### Calculated maximum gap near the Fermi level and change in volume per atom of point defects in crystals that contain aluminium

For this part of the work we calculated the maximum gap near the Fermi level and change in volume per atom of 16 point defects in crystals that contain aluminium, using LDA as implemented in GPAW 26.7.0, and the results are collected in the table below.

| crystal | crystal structure | defect | max. gap near the Fermi level (eV) | change in volume (%) |
|---|---|---|---|---|
| Al2O3 | R-3c | 16.7% Br | 2.47 | 31.834 |
| Al3BN4 | P-43m | Hg-doped, cell of 32 atoms | 3.03 | 5.962 |
| AlAgS2 | P3m1 | 12.5% Te | 1.06 | 5.941 |
| AlInCu2O4 | P2/m | 6.25% As | 0.40 | 2.805 |
| Al3InN4 | Pm | 25% C | 1.10 | 2.631 |
| Al2AsP | P-4m2 | 25% Te | 1.06 | 2.455 |
| Al2InN3 | P3m1 | Cd-doped, cell of 36 atoms | 1.21 | 1.451 |
| AlSb | I-4m2 | 6.25% Sn, −1.5% biaxial strain in the (001) plane | 0.67 | 1.101 |
| AlGaIn2As4 | Pmm2 | Cd-doped, cell of 32 atoms | 0.29 | 0.913 |
| Al2In2As3P | R3m | Mg-doped, cell of 32 atoms | 0.73 | 0.715 |
| AlInAsP | R3m | Ge-doped, cell of 28 atoms | 1.11 | 0.250 |
| Al2BiSb | R3m | Sn-doped, cell of 28 atoms | 0.49 | 0.114 |
| AlIn2AsP2 | I-4m2 | Ge-doped, cell of 30 atoms | 0.80 | 0.102 |
| Al3BAs4 | R3m | Ga-doped, cell of 32 atoms | 0.42 | −0.025 |
| GaAlP2 | Cm | 25% Zn | 1.31 | −0.906 |
| AlCuSe2 | I-42d | Be-doped, cell of 32 atoms | 1.17 | −1.802 |

The change in volume per atom ranges from −1.802 % for Be-doped AlCuSe2 up to 31.834 % for Al2O3 with 16.7% Br. The maximum gap near the Fermi level and the change in volume per atom do not appear to be connected in any clear way for these crystals.